# Calculated density, maximum zone-centre phonon frequency without LO shift and mean nearest-neighbour distance of crystals of space group P6/mmm

For 15 crystals of space group P6/mmm, density, maximum zone-centre phonon frequency without LO shift and mean nearest-neighbour distance were computed at the MACE-MPA-0 level using MACE and are summarized in the table.

```
crystal     density (g/cm³)  max. phonon at Γ, no LO shift (cm⁻¹)  mean nearest-neighbour distance (Å)
HfTiB4                  8.0                                790.18                                2.009
Zn3Tl2TeN2              6.2                                788.75                                2.329
HfCo6Si6                7.5                                436.00                                2.363
GaCo3Ge2                7.8                                306.79                                2.416
Cs2Zn3SN2               3.6                                716.26                                2.455
Cs2Zn3SeN2              4.0                                677.95                                2.459
Cs2Zn3TeN2              4.3                                636.45                                2.466
NbIr6Ge6               13.6                                280.15                                2.558
VAl2                    4.0                                378.70                                2.565
ErP2                    7.2                                205.00                                2.591
CoNiSn2                 8.6                                253.53                                2.617
MnCoSn2                 8.2                                248.91                                2.637
LaMg2Al3                3.4                                357.19                                2.910
ThAu2                  15.1                                130.84                                2.959
Ag2Pb                  10.2                                121.61                                2.971
```

A larger mean nearest-neighbour distance is mostly accompanied by a lower maximum zone-centre phonon frequency without LO shift. Cs2Zn3TeN2 deviates from this trend: its mean nearest-neighbour distance (2.466 Å) exceeds that of GaCo3Ge2 (2.416 Å), yet its maximum zone-centre phonon frequency without LO shift (636.45 cm⁻¹) is higher than that of GaCo3Ge2 (306.79 cm⁻¹). The maximum zone-centre phonon frequency without LO shift of HfTiB4, 790.18 cm⁻¹, is the maximum of the set. The minimum, 121.61 cm⁻¹, belongs to Ag2Pb. Averaged over the 4 crystals that contain nitrogen, the maximum zone-centre phonon frequency without LO shift is 704.85 cm⁻¹. The other crystals average 318.99 cm⁻¹.